# Overview of crystals of three elements with calculated formation energies

This table gives calculated values, not measured ones: the formation energies of 13 crystals of three elements, obtained with PBEsol in GPAW. Unlike the other columns, the mean atomic mass requires no calculation beyond the formula.

| crystal | structure | formation energy (eV/atom) | mean atomic mass (u) |
|---|---|---|---|
| MgTiO3 | R3c | -3.0001 | 24.0 |
| TiGeO4 | Pmn2_1 | -2.4252 | 30.7 |
| ZrTi7Si8 | Amm2 | -0.6031 | 40.7 |
| ZrTi3Si4 | Pmmm | -0.5975 | 43.4 |
| MgSnO2 | P3m1 | -1.7140 | 43.8 |
| Si5Ge6Pb | P3m1 | 0.1117 | 65.3 |
| Cu2IF | P3m1 | -0.4429 | 68.2 |
| Ag2BrF | P4/mmm | -0.5542 | 78.7 |
| Ti2ZnPt | P4/mmm | -0.5252 | 89.0 |
| NiPt3Si4 | Cmc2_1 | -0.6799 | 94.5 |
| CuAg5Sn2 | P2_1/m | -0.0225 | 105.0 |
| SiPbSb2 | P3m1 | 0.3193 | 119.7 |
| BaZrPb6 | P4/mmm | -0.2105 | 184.0 |

- Crystals with a higher mean atomic mass mostly have a higher formation energy as well.
- NiPt3Si4 departs from this tendency: its mean atomic mass is higher than that of Si5Ge6Pb (94.5 u against 65.3 u), yet its formation energy is lower (-0.6799 eV/atom against 0.1117 eV/atom).
- The highest formation energy belongs to SiPbSb2 (0.3193 eV/atom), the lowest to MgTiO3 (-3.0001 eV/atom).